## Results for crystals of space group Pm that contain carbon: density, mean nearest-neighbour distance and lattice parameter b

Below are 7 crystals of space group Pm that contain carbon with their density, mean nearest-neighbour distance and lattice parameter b, as calculated in CP2K with optB88-vdW. Keep in mind that the mean atomic mass is worked out from the formula alone.

```
crystal       density (g/cm³)  mean nearest-neighbour distance (Å)  mean atomic mass (u)   b (Å)
Si6GeC                  2.919                                 2.17                    32  3.6652
Ba2C2S2IN2Cl            3.625                                 2.04                    55  4.6621
TaSi5Ge4C2              5.186                                 2.15                    53  3.0924
ZrSi5Ge4C2              4.305                                 2.16                    46  3.1232
TiTaVWC2               10.780                                 2.10                    81  3.0303
TiTa2VC2               10.428                                 2.10                    81  3.0788
TiVW2C2                11.159                                 2.08                    82  3.0145
```

On the whole, the density and the lattice parameter b move in opposite directions: a higher density tends to come with a smaller lattice parameter b. The trend breaks for Ba2C2S2IN2Cl and Si6GeC. Ba2C2S2IN2Cl has a density of 3.625 g/cm³ and Si6GeC one of 2.919 g/cm³, yet the lattice parameter b is 4.6621 Å for Ba2C2S2IN2Cl and 3.6652 Å for Si6GeC, so larger for Ba2C2S2IN2Cl. The 3 crystals that contain titanium have a mean lattice parameter b of 3.0412 Å, the others one of 3.6357 Å. The largest lattice parameter b in the table belongs to Ba2C2S2IN2Cl (4.6621 Å), the smallest lattice parameter b to TiVW2C2 (3.0145 Å).